We calculated the shear modulus, transverse speed of sound and volume per atom of 19 crystals of space group Cm with SevenNet-l3i5+D3(BJ) in SevenNet 0.13.0 and list the results below.

```
crystal       shear modulus (GPa)  transverse speed of sound (km/s)  volume per atom (Å³)
Hg3BiSbS2Cl8                 9.44                              1.33                 26.58
MgCd2HgSe4                  12.32                              1.48                 28.27
GaIn5Sb5As                  13.37                              1.55                 32.84
AlIn3Sb4                    12.79                              1.55                 33.45
AlGa2InSb4                  15.86                              1.72                 29.91
KPTeH2O3                    11.80                              1.93                 16.18
In2Cd3SnO8                  24.82                              1.94                 14.56
Mg2Zn6TeSeS6                20.60                              2.26                 21.64
Al2GaInSbAs3                24.49                              2.29                 25.94
Mg8TeSeS6                   16.06                              2.49                 23.83
AlGa4As4P                   30.51                              2.53                 22.26
Al3In5As4P4                 30.02                              2.58                 24.75
Y2HfTiO7                    33.36                              2.58                 15.57
AlGa2As3N6                  40.01                              2.84                 13.29
Sc2AlGaS6                   28.83                              3.01                 19.75
In2SiGeO7                   50.45                              3.09                 12.67
AlInO3                      60.70                              3.28                 11.19
ScTaNbAlO8                  55.30                              3.31                 12.97
Al3InO6                     74.05                              4.04                 10.66
```

Crystals with a higher shear modulus tend to have a higher transverse speed of sound as well. In2Cd3SnO8 is an exception: its shear modulus is higher than that of Mg8TeSeS6 (24.82 GPa against 16.06 GPa), yet its transverse speed of sound is lower (1.94 km/s against 2.49 km/s). GaIn5Sb5As and KPTeH2O3 also break the trend: the shear modulus of GaIn5Sb5As is higher, at 13.37 GPa compared with 11.80 GPa, yet its transverse speed of sound is lower, at 1.55 km/s compared with 1.93 km/s. Among these crystals, the transverse speed of sound is highest for Al3InO6 (4.04 km/s) and lowest for Hg3BiSbS2Cl8 (1.33 km/s).